# Oxygen vacancies in crystals that contain oxygen: outward shift of the neighbours and defect formation energy

What follows is a table of 13 oxygen vacancies in crystals that contain oxygen. The outward shift of the neighbours and defect formation energy in it were calculated at the SevenNet-0 level with SevenNet.

\begin{tabular}{lrrrr}
\hline
crystal & crystal structure & defect & mean outward shift of neighbours (Å) & defect formation energy (eV) \\
\hline
Y2O3 & P-3m1 & O vacancy (4-fold site), +1\% biaxial strain in the (0001) plane, cell of 29 atoms & 0.070 & 7.17 \\
Al2O3 & C2/m & O vacancy (site 2 of 3), cell of 29 atoms & -0.089 & 7.11 \\
AlGaO3 & Cm & O vacancy (next to 3 Al), cell of 29 atoms & 0.024 & 7.10 \\
ScAl2InO6 & P-3m1 & O vacancy (site 1 of 3), cell of 29 atoms & 0.208 & 6.48 \\
ZrHf3O8 & Pmm2 & O vacancy (site 6 of 6), cell of 23 atoms & -0.092 & 6.28 \\
TiSi2O6 & C222 & O vacancy (next to 2 Si), cell of 35 atoms & -0.333 & 5.71 \\
Sr2TiNbO6 & P4/mmm & O vacancy (next to 2 Ti), cell of 29 atoms & 0.086 & 5.30 \\
Zn4SO3 & P-43m & O vacancy, cell of 31 atoms & -0.050 & 3.81 \\
ZrHfSiGeO8 & I-4m2 & O vacancy (next to 1 Ge), cell of 35 atoms & -0.385 & 3.75 \\
TiSn3O8 & C222 & O vacancy (site 2 of 3), cell of 35 atoms & 0.048 & 3.66 \\
TiIrO4 & Cmmm & O vacancy (next to 2 Ir and 1 Ti), cell of 23 atoms & 0.120 & 2.69 \\
TaAsO5 & Pnma & O vacancy (site 4 of 4), cell of 27 atoms & 0.024 & 2.00 \\
Rh2O3 & R-3c & O vacancy, cell of 39 atoms & -0.029 & 1.74 \\
\hline
\end{tabular}

In this table I can't see any clear relation between defect formation energy and outward shift of the neighbours.

For clarity: the defects carry no charge, and the energies assume atoms are exchanged with the pure elements.